## Computed minimum direct gaps of crystals that contain sulfur

This page collects the minimum direct gaps of 9 crystals that contain sulfur, as calculated with r2SCAN in GPAW. The crystal structures were relaxed beforehand with PBE+D3(BJ). The mean atomic mass was worked out from the formula of each crystal, not from the calculations.

| crystal | structure | minimum direct gap (eV) | mean atomic mass (u) |
|---|---|---|---|
| SF4 | P2_12_12_1 | 5.079 | 21.6 |
| Ga6TeSe3S2 | P321 | 1.492 | 70.6 |
| MoSeS | Cm | 1.270 | 69.0 |
| HfSnSe3S | P3m1 | 1.267 | 94.4 |
| W2TeS3 | P3m1 | 1.143 | 98.6 |
| W2Se3S | P-6m2 | 1.128 | 106.1 |
| HfSeS | C2/m | 0.745 | 96.5 |
| In4Te2SeS | P3m1 | 0.415 | 103.2 |
| Bi2Te2S | R-3m | 0.327 | 141.0 |

Broadly speaking, crystals whose mean atomic mass is higher mostly have a smaller minimum direct gap. This does not hold for Ga6TeSe3S2 and MoSeS. The mean atomic mass of Ga6TeSe3S2 is higher (70.6 u against 69.0 u), but its minimum direct gap of 1.492 eV is larger than the 1.270 eV of MoSeS. Of all the entries, SF4 comes out with the largest minimum direct gap (5.079 eV) and Bi2Te2S with the smallest minimum direct gap (0.327 eV).